## Computed values of mean nearest-neighbour distance and surface energy for films with (10-11) faces that contain aluminium

The following values of mean nearest-neighbour distance and surface energy were obtained from MACE-MPA-0 calculations in MACE 0.3.16 for 10 films with (10-11) faces that contain aluminium.

```
crystal          crystal structure    film  mean nearest-neighbour distance (Å)  surface energy (J/m²)
Al2O3(10-11)                  R-3c   3.9 Å                                 1.74                   1.83
AlGaO3(10-11)                  R-3  12.2 Å                                 1.85                   1.62
AlGa8Ni6(10-11)                R-3  11.1 Å                                 2.41                   1.38
Al4Ni(10-11)                  R-3m   9.8 Å                                 2.51                   1.06
Al3Cu2(10-11)                 R-3m   9.8 Å                                 2.53                   0.96
AlCu(10-11)                   R-3m   9.6 Å                                 2.48                   0.93
Al4Ag(10-11)                  R-3m  10.0 Å                                 2.72                   0.86
Al(10-11)                 P6_3/mmc   7.8 Å                                 2.81                   0.85
AlAg4(10-11)                  R-3m   7.5 Å                                 2.76                   0.80
AlAg(10-11)                   R-3m   5.1 Å                                 2.66                   0.75
```

- The surface energy is highest for Al2O3(10-11), at 1.83 J/m², and lowest for AlAg(10-11), at 0.75 J/m².
- In most cases, the crystals with a larger mean nearest-neighbour distance are those with a lower surface energy.
- The tendency does not hold for every pair. For Al(10-11), the mean nearest-neighbour distance is larger than for AlAg(10-11) (2.81 Å and 2.66 Å), but the surface energy is higher (0.85 J/m² and 0.75 J/m²).
- Separating the 3 crystals that contain silver from the rest gives a mean surface energy of 0.80 J/m² for the former and 1.23 J/m² for the latter.